## Volume per atom and density for a set of crystals that contain zirconium

This table holds calculated values for 10 crystals that contain zirconium. It gives their volume per atom and density. r2SCAN+rVV10+SOC in the unnamed code was used. Note on the mean atomic mass: it is taken from the formula. It was not calculated.

```
crystal,volume per atom (Å³),density (g/cm³),mean atomic mass (u)
ZrS2 (CdI2 type),22.84,3.76,51.78
ZrTaN (P4/nmm),14.34,11.04,95.39
Zr5AuSn3 (P6_3/mcm),21.59,8.62,112.14
Zr4CN3 (I4/mmm),12.25,7.10,52.37
ZrHfS4 (P2/m),22.59,4.88,66.33
Zr10CuAuSn6 (P-31m),21.24,8.19,104.72
CaZrF6 (Fm-3m),19.25,2.64,30.66
Zr3C2N (I4/mmm),12.67,6.81,51.95
Zr5CuSn3 (P6_3/mcm),20.91,7.73,97.31
ZrC (NiAs type),12.97,6.61,51.62
```

Crystals with a higher mean atomic mass mostly have a higher density. One exception is ZrHfS4. It has a higher mean atomic mass than Zr3C2N (66.33 u against 51.95 u), but a lower density (4.88 g/cm³ against 6.81 g/cm³). Density is mean atomic mass divided by volume per atom. ZrHfS4 has heavier atoms than Zr3C2N. But its volume per atom is 22.59 Å³, against 12.67 Å³. So ZrHfS4 is the less dense one. Zr10CuAuSn6 and ZrTaN are another exception. Zr10CuAuSn6 has the higher mean atomic mass (104.72 u against 95.39 u), but its density is lower: 8.19 g/cm³ against 11.04 g/cm³. Zr10CuAuSn6 has heavier atoms, yet it is less dense than ZrTaN. The reason is that its atoms take up more room. The volume per atom is 21.24 Å³ for Zr10CuAuSn6 and 14.34 Å³ for ZrTaN. Split the table into the 3 crystals that contain nitrogen and the rest. The mean density is 8.32 g/cm³ for the first group and 6.06 g/cm³ for the second. The density ranges from 2.64 g/cm³ for CaZrF6 to 11.04 g/cm³ for ZrTaN.